# Computed density, minimum optical phonon frequency and Debye temperature for crystals that contain indium

In GPAW 26.7.0, with PBEsol, the density, minimum optical phonon frequency and Debye temperature were calculated for 11 crystals that contain indium, and the table reports the results. Unlike the other columns, the mean atomic mass comes from the formula rather than from the calculations.

```
crystal                density (g/cm³)  mean atomic mass (u)  min. optical phonon at Γ (cm⁻¹)  elastic Debye temperature (K)
ScInO3 (P3m1)                      5.9                 41.55                           135.03                            393
YInN2 (R-3m)                       7.2                 57.94                           109.69                            487
Al2InAs2P (I-4m2)                  4.1                 58.27                            62.64                            342
AlIn5P6 (P-4m2)                    4.5                 65.58                            48.42                            318
AlIn2AsP2 (I-4m2)                  4.5                 65.58                            54.12                            314
InCuSeS (Pmm2)                     5.4                 72.35                            53.01                            251
Al2InBiP2 (Cm)                     4.8                 73.29                            50.14                            294
InB2Sb2As (Imm2)                   6.1                 75.81                            60.33                            363
In3As2P (I-4m2)                    5.4                 87.55                            48.94                            254
InNiSn (half-Heusler)              8.4                 97.41                           142.57                            285
AlInBi2 (P-4m2)                    6.7                139.94                            27.30                            165
```

Among these crystals, YInN2 has the highest Debye temperature, at 487 K, while AlInBi2 has the lowest, at 165 K. Where the mean atomic mass is higher, the Debye temperature is usually lower. With a mean atomic mass of 75.81 u, InB2Sb2As exceeds AlIn2AsP2 (65.58 u) in this respect, yet the Debye temperature of InB2Sb2As, 363 K, is higher than that of AlIn2AsP2, 314 K. Although the mean atomic mass of YInN2 (57.94 u) is close to that of Al2InAs2P (58.27 u), the Debye temperatures are clearly apart, 487 K and 342 K.